Elastic constant C12, elastic constant C33 and lattice parameter a of crystals of space group I-42d that contain phosphorus

Using UPET, the elastic constant C12, elastic constant C33 and lattice parameter a of the 8 crystals of space group I-42d that contain phosphorus collected in this table were computed with PET-OMAD-S.

\begin{tabular}{lrrr}
\hline
crystal & C12 (GPa) & C33 (GPa) & a (Å) \\
\hline
NaPN2 & 37 & 161.63 & 4.98 \\
Ga2BiP & 39 & 78.89 & 5.89 \\
BeSnP2 & 56 & 119.23 & 5.37 \\
GePbP2 & 63 & 31.47 & 6.70 \\
SiSnP2 & 67 & 31.63 & 6.45 \\
CuSnP2 & 78 & 97.06 & 5.47 \\
CuGeP2 & 90 & 110.99 & 5.30 \\
CuSiP2 & 106 & 120.20 & 5.25 \\
\hline
\end{tabular}

There is a general tendency for the lattice parameter a to be smaller where the elastic constant C33 is higher. This does not hold for BeSnP2 compared with CuGeP2. With a higher elastic constant C33, 119.23 GPa versus 110.99 GPa, BeSnP2 nonetheless has a larger lattice parameter a, 5.37 Å versus 5.30 Å. Across the table, the lattice parameter a ranges from 4.98 Å for NaPN2 to 6.70 Å for GePbP2. The 3 crystals that contain copper have a mean lattice parameter a of 5.34 Å, compared with 5.88 Å for the rest. Along the series CuSiP2 5.25 Å, CuGeP2 5.30 Å, CuSnP2 5.47 Å, where one element moves down its group, the lattice parameter a increases at each step.